## Computed minimum direct gap, ionisation energy and mean nearest-neighbour distance for films that contain carbon

The following table contains calculated minimum direct gap, ionisation energy and mean nearest-neighbour distance for 6 films that contain carbon. The calculations were done with r2SCAN in the unnamed code.

| crystal | crystal structure | film | minimum direct gap (eV) | ionisation energy (eV) | mean nearest-neighbour distance (Å) |
|---|---|---|---|---|---|
| CsCSN(100) | Pnma | 12.3 Å | 4.88 | 5.78 | 1.7891 |
| KSrCO3F(11-20) | P-6m2 | 13.1 Å | 4.28 | 5.74 | 1.8239 |
| MgCN2(11-20) | P6_3/mmc | 6.5 Å | 3.94 | 5.67 | 1.4387 |
| SrB2C2(100) | I4/mcm | 10.8 Å | 1.75 | 4.56 | 1.7420 |
| SiC(100) | C2/m | 10.0 Å | 1.45 | 4.34 | 1.7234 |
| In2CS(11-20) | R3m | 7.7 Å | 0.88 | 5.04 | 2.2423 |

The lowest ionisation energy in this set is that of SiC(100) (4.34 eV), and the highest is that of CsCSN(100) (5.78 eV). Looking at the ionisation energies and minimum direct gaps together, a higher ionisation energy is mostly accompanied by a larger minimum direct gap. This does not hold for In2CS(11-20) and SrB2C2(100). Although the ionisation energy of In2CS(11-20) is higher (5.04 eV compared with 4.56 eV), its minimum direct gap of 0.88 eV is smaller than the 1.75 eV of SrB2C2(100).